Crystals of two elements compared by Fermi velocity and maximum atomic spin moment

Here we collect 14 crystals of two elements and list their Fermi velocity and maximum atomic spin moment. All values were calculated with WC, using FLEUR. Keep in mind that the structures were not relaxed with the same method: the relaxation was done with PBEsol.

| crystal | structure | mean Fermi velocity (×10⁵ m/s) | max. spin moment of an atom (μB) |
|---|---|---|---|
| CoAg | P3m1 | 4.70 | 1.728 |
| MnZn3 | Cu3Au type | 4.67 | 2.461 |
| GdIr3 | Cu3Au type | 4.25 | 6.890 |
| FeAs | NiAs type | 3.37 | 0.882 |
| CrH2 | fluorite | 3.29 | 0.544 |
| CoCu | CsCl type | 3.29 | 1.446 |
| Fe2Pd | Immm | 3.27 | 2.752 |
| Co3Pd | Cu3Au type | 3.24 | 1.789 |
| MnZn | CsCl type | 3.09 | 2.768 |
| GaFe3 | Cu3Au type | 2.61 | 2.326 |
| VCo2 | Immm | 2.40 | 0.782 |
| MnNi3 | Cu3Au type | 2.36 | 2.961 |
| CoPd3 | P4/mmm | 2.00 | 2.061 |
| PrO2 | fluorite | 0.40 | 1.145 |

For this set of crystals, Fermi velocity and maximum atomic spin moment appear to be unrelated. The highest Fermi velocity in the table belongs to CoAg, at 4.70 ×10⁵ m/s, and the lowest to PrO2, at 0.40 ×10⁵ m/s.